Below you will find 10 crystals of space group R3m, each with its formation energy, effective electron mass and effective hole mass. These numbers were calculated, not measured: the method is PBE+D3(BJ), and the program is VASP 6.6.1.

| crystal | formation energy (eV/atom) | electron mass (mₑ) | hole mass (mₑ) |
|---|---|---|---|
| Zr2BrN2Cl | -1.89 | 0.8 | 0.98 |
| MoS2 | -1.01 | 0.6 | 0.68 |
| ZrHfI2N2 | -1.64 | 0.9 | 0.63 |
| BeGeS3 | -0.55 | 0.3 | 0.55 |
| LuTlPI | -1.05 | 0.6 | 0.46 |
| Al2TeSe | -0.44 | 0.4 | 0.34 |
| Al4TeSeS2 | -0.64 | 0.4 | 0.30 |
| Ga4TeSeS2 | -0.53 | 0.1 | 0.26 |
| Sb2Te2S | -0.17 | 0.1 | 0.18 |
| ScSb3Te5S | -0.42 | 0.2 | 0.18 |

Of all the crystals in the table, Sb2Te2S has the highest formation energy, -0.17 eV/atom, and Zr2BrN2Cl has the lowest, -1.89 eV/atom. There is a tendency here: a higher formation energy usually goes along with a smaller effective electron mass. Al2TeSe and BeGeS3 go against this. With -0.44 eV/atom, Al2TeSe has the higher formation energy (for BeGeS3 it is -0.55 eV/atom), but the effective electron mass of Al2TeSe, 0.4 mₑ, is larger than that of BeGeS3, 0.3 mₑ. On average, the formation energy is -0.44 eV/atom for the 5 crystals that contain tellurium and -1.23 eV/atom for the remaining ones.